# Maximum gap near the Fermi level and maximum atomic spin moment across phosphorus vacancies, computed values

The table below lists the maximum gap near the Fermi level and maximum atomic spin moment of 8 phosphorus vacancies, all calculated with HSE06 in VASP. The crystal structures were relaxed beforehand with PBE, a different method from the one used for these values.

| crystal | crystal structure | defect | max. gap near the Fermi level (eV) | max. spin moment of an atom (μB) |
|---|---|---|---|---|
| Al4As3P | Pmm2 | P vacancy, cell of 31 atoms | 0.892 | 0.09 |
| In4As3P | P-43m | P vacancy, cell of 31 atoms | 0.867 | 0.02 |
| Mg2ZnAsP | P3m1 | P vacancy, cell of 29 atoms | 1.013 | 0.06 |
| In2AsP | R3m | P vacancy, cell of 27 atoms | 0.803 | 0.07 |
| AlIn3P4 | Pmm2 | P vacancy (next to 4 In), cell of 31 atoms | 0.618 | 0.07 |
| InP | zinc blende | P vacancy, cell of 31 atoms | 1.256 | 0.02 |
| Al2Ga3InP6 | P3m1 | P vacancy (site 3 of 6), cell of 35 atoms | 0.483 | 0.12 |
| AlP | zinc blende | P vacancy, cell of 53 atoms | 1.412 | 0.04 |

The maximum atomic spin moment and the maximum gap near the Fermi level broadly run against each other here. Where the maximum atomic spin moment is larger, the maximum gap near the Fermi level is mostly smaller. An example that breaks the trend is the P vacancy in Mg2ZnAsP, which has a larger maximum atomic spin moment than the P vacancy in In4As3P (0.06 μB and 0.02 μB) but a maximum gap near the Fermi level that is larger (1.013 eV and 0.867 eV). Among these crystals, the P vacancy in Al2Ga3InP6 has the smallest maximum gap near the Fermi level, 0.483 eV, while the P vacancy in AlP has the largest maximum gap near the Fermi level, 1.412 eV.